For 17 crystals that contain aluminium, the table gives the effective hole mass and formation energy as calculated with LDA in SIESTA 5.4.2.

\begin{tabular}{lrr}
\hline
crystal & hole mass (mₑ) & formation energy (eV/atom) \\
\hline
Al2CuAgS4 (I-4) & 0.689 & -0.897 \\
Al5As3P2 (R3m) & 0.283 & -0.534 \\
AlGa2Sb2As (P3m1) & 0.083 & -0.215 \\
Al3In2AsP4 (R3m) & 0.254 & -0.413 \\
Al4GaP5 (Imm2) & 0.310 & -0.568 \\
Al3In2As5 (C2) & 0.160 & -0.391 \\
AlP (zinc blende) & 0.338 & -0.607 \\
Al3Ga3Sb4As2 (C222) & 0.117 & -0.208 \\
Al3AsP2 (Imm2) & 0.345 & -0.573 \\
Al2GaSb2As (P3m1) & 0.128 & -0.218 \\
AlGa5Sb4As2 (C222) & 0.057 & -0.177 \\
Al2GaInO6 (Cm) & 2.761 & -2.690 \\
Nb3Al2GaN8 (Pm) & 1.304 & -1.265 \\
Al6SbAs5 (P3m1) & 0.278 & -0.422 \\
Al3Ga2As3P2 (R3m) & 0.213 & -0.460 \\
Al3AgAs2Se2 (P-4m2) & 0.319 & -0.512 \\
Al5GaSb4As2 (C2) & 0.169 & -0.231 \\
\hline
\end{tabular}

On the whole, a larger effective hole mass goes with a lower formation energy. Al3In2AsP4 and Al3Ga2As3P2 go against this tendency: Al3In2AsP4 has the larger effective hole mass of the two (0.254 mₑ against 0.213 mₑ), yet its formation energy, -0.413 eV/atom, is higher than that of Al3Ga2As3P2, -0.460 eV/atom. The effective hole mass ranges from 0.057 mₑ for AlGa5Sb4As2 to 2.761 mₑ for Al2GaInO6.